# Results for crystals that contain tellurium: band gaps

The table below lists the band gaps of 8 crystals that contain tellurium, calculated with PBEsol in FLEUR. Structural relaxation was carried out separately, with r2SCAN, prior to these calculations. The mean atomic mass follows from the formula alone and was not calculated.

| crystal | structure | mean atomic mass (u) | band gap (eV) |
|---|---|---|---|
| MgTe | P4_2/mnm | 75.95 | 2.29 |
| CaMgTe4 | P2_1/c | 95.80 | 1.36 |
| Zn5CdTe6 | P31m | 100.41 | 1.00 |
| CdPb3Te2Se2 | R-3m | 143.39 | 0.51 |
| GeSn4PbTe6 | C2/m | 126.69 | 0.15 |
| Cd4TeSe2S | P3m1 | 95.91 | 0.00 |
| HgZnTe2 | P-4m2 | 130.29 | 0.00 |
| PtTe2 | Pa-3 | 150.09 | 0.00 |

There is a general tendency for the mean atomic mass to be lower in crystals whose band gap is larger, with some departures. This does not hold for CdPb3Te2Se2 and Cd4TeSe2S. Although the band gap of CdPb3Te2Se2 is larger (0.51 eV compared with 0.00 eV), its mean atomic mass is higher (143.39 u compared with 95.91 u). Measured band gaps are generally larger than those obtained with PBEsol.